For 17 crystals of space group Amm2 we calculated the density and mean nearest-neighbour distance with PET-OMAD-S, using UPET. The results are collected in the table below. The mean atomic mass given in the table is derived from the composition alone and is not a result of the calculations.

| crystal | density (g/cm³) | mean nearest-neighbour distance (Å) | mean atomic mass (u) |
|---|---|---|---|
| Ta2SN | 12.292 | 2.156 | 102 |
| Ta2MoCN2 | 12.291 | 2.058 | 83 |
| TiSnPb2O6 | 8.595 | 2.044 | 68 |
| HfTaSi4 | 8.582 | 2.536 | 79 |
| ZrWSi2Ge2 | 8.554 | 2.719 | 79 |
| Zr2NbRu3Si3 | 8.047 | 2.538 | 74 |
| AlGa2In3N6 | 7.511 | 2.106 | 50 |
| V2Si3Ge | 5.538 | 2.543 | 43 |
| CsRbAg4I6 | 5.129 | 2.974 | 118 |
| ZrTeO5 | 4.703 | 1.969 | 43 |
| Ca2CdSb | 4.530 | 3.088 | 79 |
| Ca2GaSn | 4.068 | 2.974 | 67 |
| SrCa3Zn2N4 | 3.992 | 2.054 | 39 |
| GaB3P2N2 | 3.847 | 1.763 | 24 |
| Ca2GaGe | 3.745 | 2.840 | 56 |
| Ca2GaSi | 3.050 | 2.803 | 44 |
| KBC7 | 1.907 | 1.607 | 15 |

The highest density in the table is that of Ta2SN (12.292 g/cm³), and the lowest is that of KBC7 (1.907 g/cm³). A higher mean atomic mass is, on the whole, accompanied by a higher density. This tendency is not without exceptions. CsRbAg4I6 has a higher mean atomic mass than TiSnPb2O6 (118 u against 68 u), yet its density is lower (5.129 g/cm³ against 8.595 g/cm³). Since density is the mean atomic mass divided by the volume per atom, the larger volume per atom of CsRbAg4I6 (38.08 Å³, compared with 13.08 Å³ for TiSnPb2O6) accounts for its lower density, even though its atoms are heavier.